Crystals of space group I-4m2 that contain nickel: lattice parameter a and density

Below are calculated lattice parameter a and density for 10 crystals of space group I-4m2 that contain nickel. The values come from SevenNet-l3i5 calculations run in SevenNet.

| crystal | a (Å) | density (g/cm³) |
|---|---|---|
| SrCoNiAs2 | 4.0715 | 6.465 |
| BaCoNiAs2 | 4.0660 | 6.611 |
| AlCoNiCu | 3.5798 | 7.470 |
| HfTiNiSi2 | 3.7120 | 7.496 |
| ZrHfNiSi2 | 3.8114 | 7.576 |
| CoNi2Ru3Si3 | 3.8443 | 7.604 |
| MnNiSb | 4.1672 | 7.639 |
| GdNiRuSi2 | 4.0509 | 7.683 |
| HfVNiSi2 | 3.7189 | 7.884 |
| TaAl2Ni | 3.7740 | 8.258 |

Density and lattice parameter a show no consistent trend with respect to each other here. Of all entries, the lattice parameter a is largest for MnNiSb, at 4.1672 Å, and smallest for AlCoNiCu, at 3.5798 Å.